# Longitudinal speed of sound, mean nearest-neighbour distance and bulk modulus for crystals that contain phosphorus

This section collects longitudinal speed of sound, mean nearest-neighbour distance and bulk modulus for 11 crystals that contain phosphorus. All values are my own PET-OMAD-S results from UPET 0.3.1.

```
crystal           longitudinal speed of sound (km/s)  mean nearest-neighbour distance (Å)  bulk modulus (GPa)
Cd2As3P (C2)                                    3.57                               2.4343               42.78
AlIn3SbAsP2 (Cm)                                4.35                               2.5100               57.35
AlTlAsP (P3m1)                                  4.13                               2.4906               61.12
Cd2SiGeAs3P (P1)                                4.56                               2.3813               65.19
LaScP2 (P4/mmm)                                 5.21                               2.8362               75.65
LiYZnP2 (Pmmm)                                  5.51                               2.5471               80.49
InPd2P (Pmn2_1)                                 4.49                               2.4988              130.29
CaRh2P2 (I4/mmm)                                6.01                               2.4482              140.18
TaNbP2 (Pmm2)                                   6.03                               2.5146              189.46
Ta2AsP (Pc)                                     5.22                               2.5367              192.44
TaAl2PO8 (P2)                                   8.01                               1.7799              236.34
```

I see a general tendency for longitudinal speed of sound and bulk modulus to increase together. The tendency does not hold for LaScP2 and InPd2P. Although LaScP2 has the higher longitudinal speed of sound, 5.21 km/s compared with 4.49 km/s, its bulk modulus of 75.65 GPa is lower than the 130.29 GPa of InPd2P. I see the same kind of exception when comparing CaRh2P2 with Ta2AsP. The longitudinal speed of sound of CaRh2P2 is higher, 6.01 km/s against 5.22 km/s, yet the bulk modulus of CaRh2P2 is lower, 140.18 GPa against 192.44 GPa for Ta2AsP. TaAl2PO8 has the highest bulk modulus in the table, at 236.34 GPa, and Cd2As3P the lowest, at 42.78 GPa.